Calculations with AM05 in VASP gave the densities of states at the Fermi level of the 8 crystals of three elements in this table. The structures had been relaxed beforehand with a different method, PBE. The mean atomic mass is not a calculated result. It follows from the formula.

```
crystal	structure	mean atomic mass (u)	DOS at the Fermi level (states/eV per atom)
Ti6Si2B	P-62m	39	0.61
AlNi2As	Pmn2_1	55	0.35
HfMoN2	P-3m1	76	0.24
NiRuGe2	P2_1	76	0.15
Pd4SiGe3	R3	84	0.34
Pt4SiGe3	R3	128	0.24
LuZrAu4	C2/m	176	0.24
CdAuPb8	C222	197	0.45
```

The highest density of states at the Fermi level belongs to Ti6Si2B, at 0.61 states/eV per atom, and the lowest density of states at the Fermi level to NiRuGe2, at 0.15 states/eV per atom. Here the density of states at the Fermi level does not follow the mean atomic mass in any clear pattern. Those that contain germanium, 3 in all, average 0.24 states/eV per atom in density of states at the Fermi level. The remaining crystals average 0.38 states/eV per atom.